Using PBEsol as implemented in VASP 6.6.1, we computed the maximum gap near the Fermi level and maximum atomic spin moment of 9 point defects in crystals that contain nitrogen, and the table shows them side by side.

```
crystal	crystal structure	defect	max. gap near the Fermi level (eV)	max. spin moment of an atom (μB)
Si2N2O	Cmc2_1	far pair of Nb dopants, cell of 40 atoms	2.47	0.70
TiSiGe2N4O2	P1	25% C	1.50	0.36
AlN	wurtzite	Ge-doped, cell of 36 atoms	3.27	0.19
Al5GaN6	R3	4.17% C	3.06	0.28
LiH2N	I-4	Li vacancy (14-fold site), cell of 31 atoms	2.87	0.19
MgGa2GeN4	I-4	Mg vacancy, cell of 39 atoms	1.44	0.27
Hf2N2O	C2/m	8.33% C	0.83	0.21
Y2ScAlN4	R3m	Sc vacancy, cell of 31 atoms	0.37	0.11
Mg3H3N	Pm-3m	N vacancy, cell of 55 atoms	2.19	0.02
```

The largest maximum atomic spin moment in the table belongs to Si2N2O (far pair of Nb dopants), at 0.70 μB, and the smallest maximum atomic spin moment to the N vacancy in Mg3H3N, at 0.02 μB. In this table, maximum atomic spin moment and maximum gap near the Fermi level show no clear relation. A mean maximum atomic spin moment of 0.42 μB for the 3 crystals that contain oxygen stands against 0.18 μB for all the others.